Calculated volume per atom and formation energy of crystals of space group Amm2 that contain nitrogen

This table collects PBEsol results for the volume per atom and formation energy of 16 crystals of space group Amm2 that contain nitrogen. I performed the calculations with SIESTA 5.4.2. The column of mean atomic masses reflects only the composition given by each formula, not the calculations.

```
crystal,volume per atom (Å³),formation energy (eV/atom),mean atomic mass (u)
Zr3HfTi2N6,11.08,-2.16,52.7
Hf3Ti2NbN6,10.75,-2.02,67.3
Ti2NbCN2,9.99,-1.61,38.1
Zr2HfTiN2,14.72,-1.52,72.8
Zr2TiNbN2,14.25,-1.47,58.5
Zr2TiTaN2,14.20,-1.46,73.2
Zr2TiMoN2,13.83,-1.35,59.0
Hf3MoN2,14.26,-1.28,109.9
Ta3CN2,11.47,-1.18,97.1
Ca4Bi2PN,25.78,-0.90,77.9
Sr4Bi2PN,29.99,-0.86,101.7
Ba4Bi2PN,34.44,-0.81,126.5
SnH5CI3N2,20.61,-0.54,45.4
Ga4As2PN,19.29,-0.24,59.2
GaIn3Sb3N,28.04,0.05,99.2
Pb4Bi2PN,26.73,0.22,161.5
```

Crystals with a higher formation energy tend to have a larger volume per atom as well. Compare Ta3CN2 and Zr2HfTiN2. The formation energy of Ta3CN2 is higher (-1.18 eV/atom against -1.52 eV/atom), but its volume per atom is smaller (11.47 Å³ against 14.72 Å³), contrary to the tendency.